# A table of crystals that contain tungsten with their minimum direct gaps

For 16 crystals that contain tungsten, the minimum direct gaps given below were calculated with HSE06 using VASP 6.6.1. Each crystal structure had been relaxed with rev-vdW-DF2 beforehand. The mean atomic mass needs no calculation beyond the formula itself.

| crystal | minimum direct gap (eV) | mean atomic mass (u) |
|---|---|---|
| WS2 (R3m) | 2.37 | 82.7 |
| WMo3S8 (Pmm2) | 2.04 | 60.7 |
| WMoSe2S2 (P3m1) | 1.84 | 83.6 |
| WMoTe2S2 (P3m1) | 1.72 | 99.9 |
| WMo3Se8 (Pmm2) | 1.63 | 92.0 |
| W3MoSe3S5 (P3m1) | 1.62 | 87.1 |
| W3MoSe8 (Pmm2) | 1.62 | 106.6 |
| W3SnSeS7 (P3m1) | 1.33 | 81.1 |
| WMoTe2SeS (P3m1) | 1.31 | 107.7 |
| WMoTe4 (Pmma) | 1.27 | 131.7 |
| W2Mo2Te6SeS (Pm) | 1.23 | 119.7 |
| WMo3Te8 (Pmm2) | 1.23 | 124.4 |
| W2Mo2TeSe7 (P3m1) | 1.22 | 103.3 |
| WMoTe3Se (P3m1) | 1.11 | 123.6 |
| W3MoSe6S2 (P3m1) | 1.00 | 98.8 |
| W3MoTe3Se5 (P3m1) | 0.93 | 118.8 |

The mean atomic mass and the minimum direct gap tend to move in opposite directions: a higher mean atomic mass usually means a smaller minimum direct gap. For WMoTe4 and W3MoSe6S2, the mean atomic mass is 131.7 u and 98.8 u, and the minimum direct gap is 1.27 eV and 1.00 eV. Here the crystal with the higher mean atomic mass has the larger minimum direct gap, against the tendency.